Calculated defect formation energy, outward shift of the neighbours and maximum shift of a host atom of point defects in crystals that contain chlorine

Using SevenNet-l3i5 as implemented in SevenNet 0.13.0, the defect formation energy, outward shift of the neighbours and maximum shift of a host atom were calculated for 12 point defects in crystals that contain chlorine. The results are shown below.

| crystal | crystal structure | defect | defect formation energy (eV) | mean outward shift of neighbours (Å) | max. shift of a host atom (Å) |
|---|---|---|---|---|---|
| AlCl3 | R-3c | Al-on-Cl antisite, cell of 32 atoms | 8.9 | 0.095 | 0.318 |
| CsMgCl3 | P6_3/mmc | Cs vacancy, cell of 29 atoms | 4.0 | 0.048 | 0.066 |
| Li6BrCl5 | P2/m | Li vacancy (site 4 of 4), cell of 23 atoms | 3.9 | 0.086 | 0.192 |
| KNaCl2 | R-3m | Na vacancy, cell of 27 atoms | 3.6 | 0.250 | 0.272 |
| Cs2ClF | R-3m | Cs vacancy, −1.2% biaxial strain in the (0001) plane, cell of 27 atoms | 3.3 | 0.200 | 0.269 |
| BaClF | P4/nmm | Cl vacancy, cell of 23 atoms | 3.3 | −0.005 | 0.060 |
| LiCl | Immm | Cl vacancy, +1.6% biaxial strain in the (110) plane, cell of 31 atoms | 2.9 | 0.157 | 0.159 |
| CsK3Cl4 | Pm-3m | Cl vacancy (next to 6 K), cell of 31 atoms | 2.7 | 0.169 | 0.169 |
| K2NaCl3 | P-3m1 | Cl vacancy (next to 3 K and 3 Na), −1.2% biaxial strain in the (0001) plane, cell of 23 atoms | 2.6 | 0.160 | 0.203 |
| Na6BrCl5 | C2/m | Cl vacancy (site 1 of 3), cell of 35 atoms | 2.3 | 0.209 | 0.224 |
| TlCl | rock salt | Cl vacancy, cell of 31 atoms | 2.2 | 0.119 | 0.121 |
| Na2Ti3Cl8 | R3m | Na vacancy (site 1 of 2), cell of 25 atoms | 1.0 | 0.015 | 0.061 |

Crystals with a larger outward shift of the neighbours mostly have a larger maximum shift of a host atom as well. Check the Cl vacancy in CsK3Cl4 and the Al-on-Cl antisite in AlCl3 for yourself. The Cl vacancy in CsK3Cl4 has the larger outward shift of the neighbours (0.169 Å, against 0.095 Å for the Al-on-Cl antisite in AlCl3), yet its maximum shift of a host atom (0.169 Å) is smaller than that of the Al-on-Cl antisite in AlCl3 (0.318 Å). Splitting the table helps: the 3 crystals that contain potassium average 0.193 Å in outward shift of the neighbours, while the others average 0.103 Å. In this set, no crystal has an outward shift of the neighbours above that of the Na vacancy in KNaCl2 (0.250 Å), and none has one below that of the Cl vacancy in BaClF (−0.005 Å).

These are neutral defects. Their energies are for exchange of atoms with the pure elements.